The 6 crystals of space group R-3 in the table below are compared by their effective hole mass, formation energy and band gap, which were computed with VASP at the PBEsol level.

| crystal | hole mass (mₑ) | formation energy (eV/atom) | band gap (eV) |
|---|---|---|---|
| Mn3WO6 | 2.0 | -1.6841 | 0.30 |
| LiTa2CuO6 | 2.3 | -2.4352 | 0.94 |
| BiSbO3 | 1.3 | -1.2787 | 1.88 |
| La2MgTiO6 | 1.1 | -3.3878 | 3.25 |
| La2GaInO6 | 1.5 | -2.6807 | 3.33 |
| La2MgSiO6 | 1.8 | -3.3058 | 4.02 |

- The band gap ranges from 0.30 eV for Mn3WO6, which has the smallest band gap, up to 4.02 eV for La2MgSiO6, which has the largest band gap.
- Crystals with a larger band gap tend to have a lower formation energy, although this is a general tendency and not a strict rule.
- BiSbO3 does not follow this trend, however: its band gap is larger than that of Mn3WO6 (1.88 eV against 0.30 eV), yet its formation energy, -1.2787 eV/atom, is higher than the -1.6841 eV/atom of Mn3WO6.
- A mean band gap of 3.53 eV is found for the 3 crystals that contain lanthanum, against 1.04 eV for all the others.

With PBEsol, calculated band gaps usually come out smaller than measured values. Whether all of these crystals can be made is not something these calculations can show, and some of them are purely hypothetical.